The following table gives minimum direct gap, ionisation energy and electron affinity for 15 films that contain magnesium. These are calculated values, obtained with GPAW 26.7.0 at the LDA level. Structural relaxation was carried out separately, with r2SCAN, prior to these calculations.

| crystal | crystal structure | film | minimum direct gap (eV) | ionisation energy (eV) | electron affinity (eV) |
|---|---|---|---|---|---|
| Mg2SeS(100) | Pmmn | 9.4 Å | 0.9 | 5.18 | 4.326 |
| Mg2Si(111) | antifluorite | 3.7 Å | 1.1 | 3.80 | 3.088 |
| MgBe2As2(11-20) | P-3m1 | 7.5 Å | 1.1 | 5.17 | 4.058 |
| MgCd2Te2Se(11-20) | P3m1 | 6.7 Å | 1.7 | 5.70 | 4.025 |
| MgZn2Te3(11-20) | P3m1 | 8.7 Å | 1.9 | 5.61 | 3.743 |
| MgZnTe2(11-20) | P3m1 | 8.8 Å | 2.1 | 5.80 | 3.691 |
| MgC2(001) | I4/mmm | 14.1 Å | 2.2 | 6.99 | 5.001 |
| MgZnO2(11-20) | P-6m2 | 7.0 Å | 2.3 | 5.21 | 3.884 |
| MgSe(110) | zinc blende | 16.8 Å | 2.5 | 6.40 | 3.859 |
| MgS(001) | rock salt | 12.9 Å | 2.9 | 5.87 | 3.349 |
| MgO(11-20) | wurtzite | 16.5 Å | 3.1 | 6.00 | 2.897 |
| MgSiO3(001) | C2/c | 9.8 Å | 3.3 | 6.47 | 3.360 |
| Mg5ZnO6(010) | Cmmm | 6.3 Å | 3.4 | 4.76 | 2.442 |
| MgGeO2(001) | Pnma | 5.0 Å | 3.4 | 6.18 | 3.277 |
| MgHf2O5(001) | Cmcm | 10.4 Å | 3.8 | 5.75 | 2.170 |

Of the crystals listed, MgHf2O5(001) has the largest minimum direct gap (3.8 eV) and Mg2SeS(100) the smallest (0.9 eV). There is a general tendency for the minimum direct gap to be smaller where the electron affinity is larger. Compare MgSe(110) with Mg2Si(111): electron affinity 3.859 eV against 3.088 eV, minimum direct gap 2.5 eV against 1.1 eV. Here the larger electron affinity comes with a larger minimum direct gap, contrary to the tendency. The 6 crystals that contain oxygen have a mean minimum direct gap of 3.2 eV, against 1.8 eV for the remainder.